Using VASP 6.6.1 with OFR2, we obtained the volume per atom and density of 11 crystals of space group P-3m1, listed in the table below.

\begin{tabular}{lrr}
\hline
crystal & volume per atom (Å³) & density (g/cm³) \\
\hline
NiAuSn2 & 19.23 & 10.6 \\
PdPtTe4 & 24.44 & 9.2 \\
Lu3Sb2S & 24.28 & 9.1 \\
CdPb2SeS2 & 24.55 & 7.6 \\
AlGaAg2O4 & 11.44 & 6.8 \\
V3MoC2 & 11.13 & 6.8 \\
MgPb2SeS2 & 23.75 & 6.8 \\
Ba3CaRu2O9 & 13.57 & 6.5 \\
Ti3AsO2 & 11.80 & 5.9 \\
Ba3CaRu2Se9 & 26.16 & 5.8 \\
Ba3CaRu2S9 & 22.79 & 4.6 \\
\hline
\end{tabular}

- The volume per atom spans from 11.13 Å³ for V3MoC2 to 26.16 Å³ for Ba3CaRu2Se9.
- In these data, the volume per atom does not follow the density in any clear way.
- Density follows directly from two quantities: mean atomic mass and volume per atom. Their ratio, in u per Å³, times 1.6605 is the density in g/cm³.
- Each step in Ba3CaRu2O9 13.57 Å³, Ba3CaRu2S9 22.79 Å³, Ba3CaRu2Se9 26.16 Å³ takes one element one period further down its group, and each step raises the volume per atom.